Log entry: elastic constant C44, longitudinal speed of sound and band gap of crystals of space group P-4m2 that contain selenium

The numbers in this table are calculated, not measured: elastic constant C44, longitudinal speed of sound and band gap for 8 crystals of space group P-4m2 that contain selenium, from r2SCAN runs in the unnamed code.

| crystal | C44 (GPa) | longitudinal speed of sound (km/s) | band gap (eV) |
|---|---|---|---|
| Al3CuP2Se2 | 49.6 | 6.096 | 1.2 |
| Zn2SeO | 38.8 | 4.978 | 0.9 |
| Ga3CuAs2Se2 | 49.2 | 4.756 | 0.3 |
| LiGa3As2Se2 | 29.4 | 4.402 | 1.2 |
| InCuSe2 | 32.2 | 4.045 | 0.0 |
| MgCdSe2 | 23.8 | 4.029 | 2.0 |
| Cd2SeO | 14.3 | 3.862 | 0.4 |
| InAgSe2 | 18.1 | 3.519 | 0.2 |

Roughly speaking, longitudinal speed of sound follows elastic constant C44: a higher elastic constant C44 mostly goes with a higher longitudinal speed of sound. Ga3CuAs2Se2 and Zn2SeO don't fit this. The elastic constant C44 of Ga3CuAs2Se2 is higher (49.2 GPa vs. 38.8 GPa), but its longitudinal speed of sound of 4.756 km/s is lower than the 4.978 km/s of Zn2SeO.